For 10 crystals of three elements, the table gives the Poisson's ratio, elastic constant C12, mean nearest-neighbour distance and Young's modulus as calculated with LDA. The calculations were run in SIESTA.

| crystal | Poisson's ratio | C12 (GPa) | mean nearest-neighbour distance (Å) | Young's modulus (GPa) |
|---|---|---|---|---|
| Sn3Te2Se (P-3m1) | 0.2440 | 24.81 | 3.0655 | 83 |
| SrPbSe2 (R-3m) | 0.2670 | 27.21 | 3.0589 | 75 |
| Ga2InSb3 (P3m1) | 0.2833 | 32.96 | 2.6597 | 66 |
| Hg6TeS5 (P31m) | 0.4130 | 61.50 | 2.5478 | 35 |
| ZnSnAs2 (I-42d) | 0.2821 | 50.05 | 2.4745 | 83 |
| Zn2TeS (P3m1) | 0.3266 | 48.32 | 2.4148 | 67 |
| GaInP2 (R3m) | 0.2688 | 46.44 | 2.3944 | 105 |
| YScN2 (P4/mmm) | 0.1986 | 103.20 | 2.3215 | 355 |
| LiBiO3 (R-3c) | 0.2799 | 84.32 | 1.9331 | 155 |
| B2PN (P3m1) | 0.1583 | 84.92 | 1.6810 | 466 |

B2PN has the highest Young's modulus in the table, 466 GPa, and Hg6TeS5 the lowest, 35 GPa. There is a general tendency for the Young's modulus to fall as the Poisson's ratio rises, though not in every case. Compare LiBiO3 and Sn3Te2Se: the Poisson's ratio is higher for LiBiO3 (0.2799, against 0.2440), but the Young's modulus is higher (155 GPa, against 83 GPa).